## Survey of band gap, formation energy, elastic constant C33 and estimated Vickers hardness across crystals that contain silicon

The following 10 crystals that contain silicon were calculated with PBE. The program was VASP. The table shows their band gap, formation energy, elastic constant C33 and estimated Vickers hardness.

| crystal | structure | band gap (eV) | formation energy (eV/atom) | C33 (GPa) | estimated Vickers hardness (GPa) |
|---|---|---|---|---|---|
| SiC3 | P-4m2 | 1.3 | 0.4032 | 662 | 39 |
| Si2Sn | I-4m2 | 0.3 | 0.1510 | 107 | 6 |
| Si4GeSn | P3m1 | 0.2 | 0.1098 | 155 | 7 |
| Si9Sn | R3m | 0.0 | 0.0730 | 170 | 8 |
| GeSiC2 | I-42d | 1.5 | 0.0500 | 349 | 25 |
| Si9Sn | I-4 | 0.6 | 0.0449 | 139 | 9 |
| SiGe | R-3m | 0.4 | 0.0177 | 162 | 8 |
| Si3Ge | P-4m2 | 0.4 | 0.0157 | 141 | 9 |
| Si5SnC6 | P31m | 2.5 | -0.0637 | 482 | 24 |
| Si3N4 | P6_3/m | 4.2 | -1.0982 | 523 | 18 |

Of all entries, SiC3 has the highest elastic constant C33 (662 GPa). At the other end stands Si2Sn, with 107 GPa. A trend is visible. Crystals with a higher estimated Vickers hardness mostly show a higher elastic constant C33. GeSiC2 is an exception. Its estimated Vickers hardness is higher than that of Si3N4 (25 GPa against 18 GPa). Yet its elastic constant C33, 349 GPa, is lower than that of Si3N4, 523 GPa. The 3 crystals that contain carbon have a mean elastic constant C33 of 498 GPa. For the others, the mean is 200 GPa.

Band gaps calculated with PBE are usually smaller than measured ones.